## Table of crystals that contain manganese with net spin moment per atom, density and volume per atom

Below are 10 crystals that contain manganese with their net spin moment per atom, density and volume per atom. All values are calculated: PBE, run in CP2K. PBE tends to overestimate volumes slightly. As a result, its densities run slightly low.

```
crystal     structure  net moment per atom (μB)  density (g/cm³)  volume per atom (Å³)
MnZn        CsCl type                       0.0            7.065                14.139
Rb2MnS2          Ibam                       1.0            3.110                30.968
Mn3Sb      Cu3Au type                       1.5            8.527                13.951
Mn2SeS           C2/m                       0.0            5.005                18.322
LuScMn2O6       P-3m1                       0.8            5.957                11.869
MnMo3            R-3m                       0.0            9.659                14.733
MnGe2          I4/mcm                       0.6            7.234                15.319
BaSrMn2O6       Fm-3m                       0.6            5.927                12.070
MnAu        CsCl type                       2.1           12.450                16.800
MnO          P4_2/mmc                       1.8            4.909                11.999
```

I find no clear relation between the net spin moment per atom and the volume per atom in this table.